Calculated Fermi velocity and net spin moment per atom of crystals with the Heusler structure

Calculations with PW91 in PySCF were carried out for 7 crystals with the Heusler structure. The table gives the resulting Fermi velocity and net spin moment per atom. All calculations were performed on structures that had been relaxed beforehand with PBE.

| crystal | mean Fermi velocity (×10⁵ m/s) | net moment per atom (μB) |
|---|---|---|
| MnFe2Si | 1.344 | 0.750 |
| LiErHg2 | 6.514 | 0.806 |
| MnNi2Si | 4.182 | 0.982 |
| LiNdHg2 | 1.004 | 1.025 |
| MnCo2Si | 5.075 | 1.250 |
| LiSmHg2 | 1.362 | 1.631 |
| LiGdHg2 | 5.842 | 1.861 |

Of the crystals in the table, LiGdHg2 has the largest net spin moment per atom at 1.861 μB, and MnFe2Si the smallest at 0.750 μB. Sorting the crystals by net spin moment per atom does not bring out any consistent trend in the Fermi velocity.